Crystals of space group P3m1: volume per atom, formation energy and bulk modulus

Each row is one of 6 crystals of space group P3m1. The columns give volume per atom, formation energy and bulk modulus. Every value was calculated with PBEsol, using VASP 6.6.1.

| crystal | volume per atom (Å³) | formation energy (eV/atom) | bulk modulus (GPa) |
|---|---|---|---|
| BeHg2Te3 | 30.308 | −0.1298 | 45.33 |
| AlGaIn4As6 | 26.399 | −0.2240 | 59.25 |
| Ga4Sb2AsP | 24.890 | −0.1680 | 60.76 |
| AlGa3In2As6 | 24.524 | −0.2580 | 63.68 |
| Al5GaAs3P3 | 21.620 | −0.4740 | 78.60 |
| In2CS | 20.594 | 0.2586 | 73.24 |

Sorting by volume per atom roughly reverses the order by bulk modulus. The crystals with a larger volume per atom mostly show a lower bulk modulus. Not every pair fits. For Al5GaAs3P3, the volume per atom is 21.620 Å³, larger than the 20.594 Å³ of In2CS. Its bulk modulus of 78.60 GPa is higher than the 73.24 GPa of In2CS. The highest bulk modulus belongs to Al5GaAs3P3, at 78.60 GPa. The lowest belongs to BeHg2Te3, at 45.33 GPa.